## Results for crystals that contain platinum: elastic constant C11 and maximum zone-centre phonon frequency without LO shift

The following table holds 16 crystals that contain platinum together with their elastic constant C11 and maximum zone-centre phonon frequency without LO shift, all calculated by me with MACE-MPA-0 in MACE 0.3.16.

```
crystal       structure  C11 (GPa)  max. phonon at Γ, no LO shift (cm⁻¹)
PtRu9             P-6m2        637                                 223.0
Co2PtRh            P3m1        389                                 250.9
Co8Pt            I4/mmm        379                                 239.6
Nb2Co3Pt3         P-4m2        366                                 221.2
ZnAlPt6          P4/mmm        332                                 195.6
Co3Pt        Cu3Au type        326                                 190.9
CoPtW6           P4/mmm        312                                 125.7
Fe2Ni9Pt         P4/mmm        293                                 256.8
MnCo3Ni3Pt        P-4m2        272                                 233.5
ScPt3        Cu3Au type        271                                 212.6
Hf4NiPt3Ge4         R3m        249                                 225.8
Mg2TaPt3         P4/mmm        248                                 277.9
Pt4GePb           P-6m2        182                                 167.8
GaCo2Pt2Ge        P-6m2        181                                 214.5
Ni2Pt2IrSi4        P3m1        171                                 378.4
MnAgPtSn          F-43m        124                                 151.6
```

- I looked for a connection between the maximum zone-centre phonon frequency without LO shift and the elastic constant C11 but see none that is clear.
- The maximum zone-centre phonon frequency without LO shift is nearly the same for PtRu9 and Hf4NiPt3Ge4 (223.0 cm⁻¹ and 225.8 cm⁻¹), yet their elastic constants C11 differ clearly: 637 GPa and 249 GPa.
- The maximum zone-centre phonon frequency without LO shift ranges from 125.7 cm⁻¹ for CoPtW6 up to 378.4 cm⁻¹ for Ni2Pt2IrSi4.
- Split into two groups, the table gives a mean maximum zone-centre phonon frequency without LO shift of 273.6 cm⁻¹ for the 4 crystals that contain nickel and 205.9 cm⁻¹ for all others.